Results for crystals of space group P-4m2: mean nearest-neighbour distance and minimum direct gap

For 10 crystals of space group P-4m2, mean nearest-neighbour distance and minimum direct gap were calculated with SCAN in VASP and are given in the table.

```
crystal    mean nearest-neighbour distance (Å)  minimum direct gap (eV)
GaAlN2                                   1.902                    3.338
MgZnO2                                   1.963                    2.463
InAlN2                                   1.972                    1.528
GaAlP2                                   2.363                    1.972
GaAlAs2                                  2.453                    1.372
ZrHfSe4                                  2.657                    0.638
GaAlSb2                                  2.660                    0.635
MgZnTe2                                  2.690                    1.972
ZnCdTe2                                  2.697                    1.162
NaZnCuTe2                                2.728                    0.743
```

A tendency showed between minimum direct gap and mean nearest-neighbour distance: as one rose, the other mostly fell. MgZnTe2 and GaAlAs2 did not fit the tendency. MgZnTe2 had the larger minimum direct gap, 1.972 eV against 1.372 eV, and still the larger mean nearest-neighbour distance, 2.690 Å against 2.453 Å. The tendency also failed for ZnCdTe2 compared with ZrHfSe4: the minimum direct gap was 1.162 eV for ZnCdTe2 and 0.638 eV for ZrHfSe4, so ZnCdTe2 had the larger minimum direct gap, but the mean nearest-neighbour distance of ZnCdTe2 (2.697 Å) was larger than that of ZrHfSe4 (2.657 Å). The mean nearest-neighbour distance ranged from 1.902 Å for GaAlN2 to 2.728 Å for NaZnCuTe2.